The ionisation energy and band gap of films that contain aluminium

For 9 films that contain aluminium, the ionisation energy and band gap were calculated with r2SCAN+rVV10 using VASP 6.6.1, and the results are collected in the following table. The crystal structures were relaxed beforehand with a different method, PBE.

```
crystal             crystal structure                    film  ionisation energy (eV)  band gap (eV)
AlNO4(100)                        I-4                   9.2 Å                   7.722          3.130
GaAlN2(11-20)                       –  8 Å, Ga at the surface                   5.957          2.434
AlAs(110)                 zinc blende                   4.1 Å                   5.918          2.243
AlIn3P4(010)                       Cm                   4.1 Å                   5.806          2.216
AlGa2N3(11-20)                   P3m1                   9.5 Å                   5.948          2.096
Al3GaSb3As(11-20)                 R3m                   4.3 Å                   5.407          1.716
Al4InAs2P3(11-20)                 R3m                   8.0 Å                   5.776          1.600
Lu2Sc4Al3N9(10-10)                  –  8 Å, Lu at the surface                   3.561          0.684
AlGaAsN(11-20)                    R3m                   5.4 Å                   5.275          0.514
```

The band gap and the ionisation energy tend to rise together: most crystals with a larger band gap also have a higher ionisation energy. The comparison of AlAs(110) with AlGa2N3(11-20) runs against this pattern. Although AlAs(110) has a larger band gap (2.243 eV versus 2.096 eV), its ionisation energy of 5.918 eV is lower than that of AlGa2N3(11-20) (5.948 eV). Of all the entries, Lu2Sc4Al3N9(10-10) shows the lowest ionisation energy and AlNO4(100) the highest, with values of 3.561 eV and 7.722 eV respectively.